Results for crystals that contain tin: effective hole mass and band gap

Below are 7 crystals that contain tin with their effective hole mass and band gap, each calculated with r2SCAN using VASP 6.6.1.

```
crystal       structure  hole mass (mₑ)  band gap (eV)
HfCd2Cu4SnS8       Amm2             0.5          0.727
Si14Ge4SnC           P1             0.2          0.536
Zn2Cd3Sn3O8          C2             0.9          0.961
HfSnS4               Cm             1.4          0.538
TiSi2SnO8          Pmmm             1.8          1.742
NaScSn2O6        P4/mmm             1.5          2.350
ZnCuSn4O10         Amm2             3.7          1.023
```

On the whole, a larger effective hole mass goes with a larger band gap, but not in every case. One exception is ZnCuSn4O10, with an effective hole mass of 3.7 mₑ and a band gap of 1.023 eV, compared with NaScSn2O6, with an effective hole mass of 1.5 mₑ and a band gap of 2.350 eV. Its effective hole mass is larger, but its band gap is smaller.

The band gap spans from 0.536 eV for Si14Ge4SnC to 2.350 eV for NaScSn2O6. Averaged over the 4 crystals that contain oxygen, the band gap is 1.519 eV. For the rest of the table it is 0.600 eV.